**Lattice parameter a and density for crystals of space group Fm-3m that contain iodine**

For 6 crystals of space group Fm-3m that contain iodine, the lattice parameter a and density were calculated with MACE-MPA-0+D3(BJ) in MACE. The values are given below. Mean atomic masses are taken from the formulas, not from the calculations.

```
crystal    mean atomic mass (u)   a (Å)  density (g/cm³)
Cs2GeI6                   122.2  11.436              4.9
Cs2PtI6                   135.8  11.447              5.4
Cs2InCuI6                 120.6  11.602              5.1
Cs2SnI6                   127.3  11.682              4.8
K2CuBiI6                  111.2  11.691              4.6
Cs2TeI6                   128.3  11.771              4.7
```

Of all entries, the lattice parameter a is largest for Cs2TeI6, at 11.771 Å, and smallest for Cs2GeI6, at 11.436 Å. A tendency is seen for the density to be lower in crystals whose lattice parameter a is larger. Against the tendency, the density of Cs2PtI6 is higher than that of Cs2GeI6 (5.4 g/cm³ against 4.9 g/cm³), although Cs2PtI6 has the larger lattice parameter a (11.447 Å against 11.436 Å).